For 10 crystals of space group P6_3mc I computed the lattice parameter a, heat capacity at 300 K and maximum zone-centre phonon frequency without LO shift with PET-OMAD-S in UPET 0.3.1, and the results are collected in the table below.

| crystal | a (Å) | isobaric heat capacity at 300 K (J/(K·mol of atoms)) | max. phonon at Γ, no LO shift (cm⁻¹) |
|---|---|---|---|
| KSnSb | 4.395 | 25.2 | 169 |
| KSnBi | 4.512 | 25.0 | 146 |
| KSnAs | 4.130 | 24.5 | 209 |
| NaSnP | 3.868 | 24.2 | 313 |
| KSnP | 3.990 | 23.6 | 302 |
| CdS | 4.123 | 23.2 | 292 |
| ZnS | 3.785 | 22.6 | 336 |
| MgS | 4.007 | 22.1 | 386 |
| NaSnN | 3.321 | 21.9 | 533 |
| SiC | 3.080 | 13.7 | 910 |

Of all the entries, KSnSb shows the highest heat capacity at 300 K (25.2 J/(K·mol of atoms)) and SiC the lowest (13.7 J/(K·mol of atoms)). As a rough rule in this table, the maximum zone-centre phonon frequency without LO shift is lower for crystals whose heat capacity at 300 K is higher, although not every pair follows it. This does not hold for NaSnP and CdS: the heat capacity at 300 K of NaSnP is higher (24.2 J/(K·mol of atoms) compared with 23.2 J/(K·mol of atoms)), but its maximum zone-centre phonon frequency without LO shift is higher, 313 cm⁻¹ against 292 cm⁻¹. The 6 crystals that contain tin have a mean heat capacity at 300 K of 24.1 J/(K·mol of atoms), against 20.4 J/(K·mol of atoms) for the rest. Along KSnP 23.6 J/(K·mol of atoms), KSnAs 24.5 J/(K·mol of atoms), KSnSb 25.2 J/(K·mol of atoms), KSnBi 25.0 J/(K·mol of atoms), where a single element is replaced by the next one down its group, the heat capacity at 300 K goes up and down.